I computed lattice parameter a and density for 9 crystals with the fcc structure with SevenNet-l3i5, using SevenNet. The results are in the table.

| crystal | a (Å) | density (g/cm³) |
|---|---|---|
| Pd | 3.95 | 11.429 |
| Ti | 4.11 | 4.586 |
| W | 4.05 | 18.438 |
| Nb | 4.23 | 8.152 |
| Au | 4.17 | 18.040 |
| Fe | 3.49 | 8.701 |
| Mo | 4.01 | 9.869 |
| Cu | 3.61 | 8.949 |
| Mn | 3.51 | 8.451 |

The density is highest for W, with 18.438 g/cm³, and lowest for Ti, with 4.586 g/cm³. I find no clear relation between the density and the lattice parameter a in this table.